Crystals of three elements compared by maximum zone-centre phonon frequency without LO shift and volume per atom

Below are 11 crystals of three elements. Their maximum zone-centre phonon frequency without LO shift and volume per atom were calculated using PET-OMAD-S as implemented in UPET.

```json
[
  {"crystal": "Hf3C3N8", "structure": "Imm2", "max. phonon at Γ, no LO shift (cm⁻¹)": 1356, "volume per atom (Å³)": 10.086},
  {"crystal": "Zr5SiN8", "structure": "R-3m", "max. phonon at Γ, no LO shift (cm⁻¹)": 803, "volume per atom (Å³)": 12.487},
  {"crystal": "TaNbC2", "structure": "P-6", "max. phonon at Γ, no LO shift (cm⁻¹)": 747, "volume per atom (Å³)": 11.986},
  {"crystal": "TiTa2N", "structure": "P4/nmm", "max. phonon at Γ, no LO shift (cm⁻¹)": 641, "volume per atom (Å³)": 13.782},
  {"crystal": "Ca3CdO4", "structure": "Cmmm", "max. phonon at Γ, no LO shift (cm⁻¹)": 457, "volume per atom (Å³)": 13.342},
  {"crystal": "HfNb3Si4", "structure": "Pmmm", "max. phonon at Γ, no LO shift (cm⁻¹)": 388, "volume per atom (Å³)": 15.885},
  {"crystal": "Al4RuMo", "structure": "Cmmm", "max. phonon at Γ, no LO shift (cm⁻¹)": 369, "volume per atom (Å³)": 14.347},
  {"crystal": "Al2CuPt", "structure": "P2/m", "max. phonon at Γ, no LO shift (cm⁻¹)": 358, "volume per atom (Å³)": 13.965},
  {"crystal": "Ge4SeS7", "structure": "R3m", "max. phonon at Γ, no LO shift (cm⁻¹)": 351, "volume per atom (Å³)": 19.143},
  {"crystal": "BaNiS3", "structure": "P6_3/mmc", "max. phonon at Γ, no LO shift (cm⁻¹)": 339, "volume per atom (Å³)": 20.329},
  {"crystal": "TiTaW2", "structure": "Cmm2", "max. phonon at Γ, no LO shift (cm⁻¹)": 215, "volume per atom (Å³)": 16.250}
]
```

The volume per atom ranges from 10.086 Å³ for Hf3C3N8 to 20.329 Å³ for BaNiS3. On the whole, the volume per atom is smaller where the maximum zone-centre phonon frequency without LO shift is higher. Compare HfNb3Si4 and Al2CuPt: 388 cm⁻¹ against 358 cm⁻¹ for the maximum zone-centre phonon frequency without LO shift, but 15.885 Å³ against 13.965 Å³ for the volume per atom, so the volume per atom of HfNb3Si4 is larger despite its higher maximum zone-centre phonon frequency without LO shift.